### Computed maximum shift of a host atom and outward shift of the neighbours, germanium vacancies in crystals that contain germanium

Calculated maximum shift of a host atom and outward shift of the neighbours for 10 germanium vacancies in crystals that contain germanium are tabulated here. Method: PET-OMat-S, program: UPET 0.3.1.

| crystal | crystal structure | defect | max. shift of a host atom (Å) | mean outward shift of neighbours (Å) |
|---|---|---|---|---|
| SiGeO4 | Cmmm | Ge vacancy, cell of 23 atoms | 0.12 | 0.074 |
| FeCu2GeS4 | I-42m | Ge vacancy, cell of 31 atoms | 0.15 | 0.011 |
| Si9Ge | R3m | Ge vacancy, cell of 39 atoms | 0.30 | -0.215 |
| Si2Ge3C | P3m1 | Ge vacancy (next to 3 Ge and 1 Si), cell of 23 atoms | 0.37 | -0.299 |
| Pt2Ge | P-62m | Ge vacancy (site 1 of 2), cell of 26 atoms | 0.44 | -0.094 |
| Ge11Pb | P3m1 | Ge vacancy (site 5 of 11), cell of 47 atoms | 0.45 | -0.150 |
| Ge3As4 | P-43m | Ge vacancy, cell of 27 atoms | 0.93 | -0.720 |
| Si2GeSnC2 | P3m1 | Ge vacancy (site 2 of 2), cell of 47 atoms | 1.90 | -0.560 |
| Si4Ge5Sn | R3m | Ge vacancy (site 4 of 5), cell of 29 atoms | 2.17 | -0.632 |
| SiGe3 | P3m1 | Ge vacancy (site 9 of 9), cell of 35 atoms | 2.28 | -0.616 |

The maximum shift of a host atom is largest for the Ge vacancy in SiGe3 and smallest for the Ge vacancy in SiGeO4, at 2.28 Å and 0.12 Å. The maximum shift of a host atom tends to fall as the outward shift of the neighbours rises, with some exceptions. The comparison between the Ge vacancy in Pt2Ge and the Ge vacancy in Si9Ge breaks the pattern. The outward shift of the neighbours is -0.094 Å for the Ge vacancy in Pt2Ge and -0.215 Å for the Ge vacancy in Si9Ge, but the maximum shift of a host atom of the Ge vacancy in Pt2Ge, 0.44 Å, is larger than the 0.30 Å found for the Ge vacancy in Si9Ge. The Ge vacancy in Ge11Pb against the Ge vacancy in Si2Ge3C breaks the tendency too. The outward shift of the neighbours of the Ge vacancy in Ge11Pb is larger (-0.150 Å vs. -0.299 Å), but its maximum shift of a host atom, 0.45 Å, is larger than the 0.37 Å of the Ge vacancy in Si2Ge3C.